For 11 point defects in crystals that contain aluminium, the distance to the site's neighbours and substitution energy were calculated with PET-OMat-S, using UPET 0.3.1. The results are collected in the table that follows.

| crystal | crystal structure | defect | mean distance to neighbours (Å) | substitution energy (eV) |
|---|---|---|---|---|
| Al3GaO6 | R3 | Sn-doped, cell of 40 atoms | 2.074 | 5.78 |
| MgAlGaO4 | Imma | Bi-doped, cell of 28 atoms | 2.237 | 6.67 |
| Ti5Al2C3 | R-3m | Mg-doped, cell of 40 atoms | 2.267 | 3.64 |
| AlIr | CsCl type | Mn-doped, cell of 32 atoms | 2.522 | 1.07 |
| Al2AsP | P-4m2 | Se-doped, cell of 32 atoms | 2.545 | 0.00 |
| Al3AsP2 | P3m1 | Sb-doped, cell of 24 atoms | 2.590 | 1.12 |
| AlCo | WC type | Fe-doped, cell of 36 atoms | 2.601 | 0.27 |
| ZnAl4Ni | I422 | Cu-doped, cell of 24 atoms | 2.617 | 0.90 |
| AlGaSbP | R3m | Mg-doped, cell of 28 atoms | 2.656 | 0.58 |
| Al2Cu | P-3m1 | Fe-doped, cell of 27 atoms | 2.694 | 0.06 |
| Al3Sb2As | P3m1 | Sn-doped, cell of 24 atoms | 2.786 | 0.83 |

Among these crystals, Bi-doped MgAlGaO4 has the highest substitution energy, at 6.67 eV, and Se-doped Al2AsP the lowest, at 0.00 eV. The table points to an inverse tendency: the distance to the site's neighbours mostly declines as the substitution energy grows. One departure from the rule concerns Sn-doped Al3Sb2As and Se-doped Al2AsP. Although Sn-doped Al3Sb2As has the higher substitution energy (0.83 eV, compared with 0.00 eV), its distance to the site's neighbours of 2.786 Å is larger than the 2.545 Å of Se-doped Al2AsP. A mean substitution energy of 4.34 eV is found for the 3 entries that contain gallium, compared with 0.99 eV for the rest.

All defects are taken to be neutral. Their energies are given for atoms exchanged with the pure elements.